**Computed lattice parameter b and volume per atom for a set of crystals of space group P2/m**

The table below collects the calculated lattice parameter b and volume per atom of 9 crystals of space group P2/m, obtained with PBE+D3(BJ) in VASP. The mean atomic mass in the table is not a result of the calculations but follows from the formula.

\begin{tabular}{lrrr}
\hline
crystal & b (Å) & volume per atom (Å³) & mean atomic mass (u) \\
\hline
Mg2Br3Cl & 3.77 & 25.414 & 54 \\
NbSnS4 & 3.50 & 21.036 & 57 \\
VBiS4 & 3.51 & 20.201 & 65 \\
Sn2Se3S & 3.80 & 24.843 & 84 \\
TaBiS4 & 3.62 & 22.576 & 86 \\
NbInP2I2 & 3.75 & 25.864 & 87 \\
TiVTe4 & 3.64 & 24.393 & 102 \\
ZrHfTa2Se8 & 3.58 & 22.478 & 105 \\
Bi4Sb4Te5Se7 & 4.19 & 29.327 & 126 \\
\hline
\end{tabular}

Across the table, the lattice parameter b is largest for Bi4Sb4Te5Se7 (4.19 Å) and smallest for NbSnS4 (3.50 Å). In general, a larger lattice parameter b goes together with a larger volume per atom, though not in every case. For Sn2Se3S, the lattice parameter b of 3.80 Å exceeds the 3.75 Å of NbInP2I2, yet its volume per atom is smaller, 24.843 Å³ against 25.864 Å³, contrary to the trend. Among the 3 crystals that contain selenium, the mean lattice parameter b is 3.86 Å, compared with 3.63 Å for the remaining ones.